Exercise: transverse speed of sound and elastic constant C11 across crystals that contain cadmium

Using MACE with MACE-MPA-0, transverse speed of sound and elastic constant C11 were computed for 12 crystals that contain cadmium, and these values make up the table below. Mean atomic masses need no calculation of this kind, since they follow from the formula.

| crystal | structure | transverse speed of sound (km/s) | mean atomic mass (u) | C11 (GPa) |
|---|---|---|---|---|
| CdAs2O6 | P-31m | 3.256 | 39.81 | 289.9 |
| MnCd2SiO6 | Fm-3m | 3.260 | 40.38 | 215.1 |
| SrCdO2 | P4/mmm | 3.038 | 58.01 | 169.9 |
| Cd4SiSnO8 | F-43m | 2.327 | 51.74 | 166.5 |
| Zn2CdCu2O5 | R3m | 2.061 | 45.03 | 156.2 |
| CdHgC2O6 | R-3 | 1.795 | 43.30 | 141.8 |
| Sc2CdSi2O8 | P-3c1 | 2.603 | 29.73 | 120.1 |
| Mg2Zn2CdSe5 | R3m | 2.079 | 68.66 | 78.1 |
| BeCd4Se5 | I-4 | 1.792 | 85.35 | 63.3 |
| ZnCdSe2 | I-42d | 1.862 | 83.93 | 61.9 |
| CdSnAs2 | I-42d | 1.633 | 95.24 | 61.6 |
| Cd6TeSe3S2 | P3m1 | 1.610 | 91.92 | 58.2 |

Reading down the column, CdAs2O6 has the highest elastic constant C11, 289.9 GPa, and Cd6TeSe3S2 the lowest, 58.2 GPa. If the rows are compared pairwise, the one with the higher transverse speed of sound usually also has the higher elastic constant C11. Sc2CdSi2O8 runs against this trend. Its transverse speed of sound is higher than that of Zn2CdCu2O5 (2.603 km/s against 2.061 km/s), yet its elastic constant C11 is lower (120.1 GPa against 156.2 GPa). Averaged over the 7 crystals that contain oxygen, the elastic constant C11 comes to 179.9 GPa, compared with 64.6 GPa for the rest.